## A table of crystals that contain manganese with their maximum atomic spin moment and minimum direct gap

We consider 7 crystals that contain manganese. Their maximum atomic spin moment and minimum direct gap, given in the table, are results of PBEsol calculations carried out in SIESTA. Before these calculations, the structures were relaxed with a different method, PBE.

| crystal | max. spin moment of an atom (μB) | minimum direct gap (eV) |
|---|---|---|
| NaMnAs (P4/nmm) | 3.512 | 0.61 |
| MnO (NiAs type) | 4.176 | 0.86 |
| MnPbSe2 (I4_1/amd) | 4.370 | 0.78 |
| MgMnSe2 (Fd-3m) | 4.381 | 1.10 |
| Mn2InCuTe4 (I-42m) | 4.409 | 0.94 |
| Mn2InAgTe4 (I-42m) | 4.421 | 1.16 |
| NaMn2InTe4 (I-42m) | 4.433 | 1.51 |

A general tendency may be observed here: the larger the maximum atomic spin moment, the larger, as a rule, the minimum direct gap. Consider, as a counterexample, MnPbSe2 and MnO. The maximum atomic spin moment is 4.370 μB for MnPbSe2 and 4.176 μB for MnO, whereas the minimum direct gap is 0.78 eV and 0.86 eV, so the minimum direct gap of MnPbSe2 is smaller despite its larger maximum atomic spin moment. Among these crystals, NaMn2InTe4 has the largest maximum atomic spin moment and NaMnAs the smallest.